For 6 crystals of three elements, the band gaps were calculated with GLLB-SC using GPAW 26.7.0, and the results are collected in the table below. Each crystal structure was first relaxed with rev-vdW-DF2, and the calculations were then performed on the relaxed structures. The mean atomic mass is determined by the formula and does not depend on the calculations.

| crystal | mean atomic mass (u) | band gap (eV) |
|---|---|---|
| WMo3Te8 (Pmm2) | 124.4 | 1.2 |
| WMoTe4 (Pmmn) | 131.7 | 1.2 |
| Sn2SeS (Pmn2_1) | 87.1 | 1.2 |
| GeSnO2 (P4mm) | 55.8 | 1.4 |
| Al2PCl (P-6m2) | 30.1 | 1.7 |
| LiHO (P4/nmm) | 8.0 | 8.2 |

There is a general tendency for the band gap to fall as the mean atomic mass rises: a higher mean atomic mass mostly goes with a smaller band gap.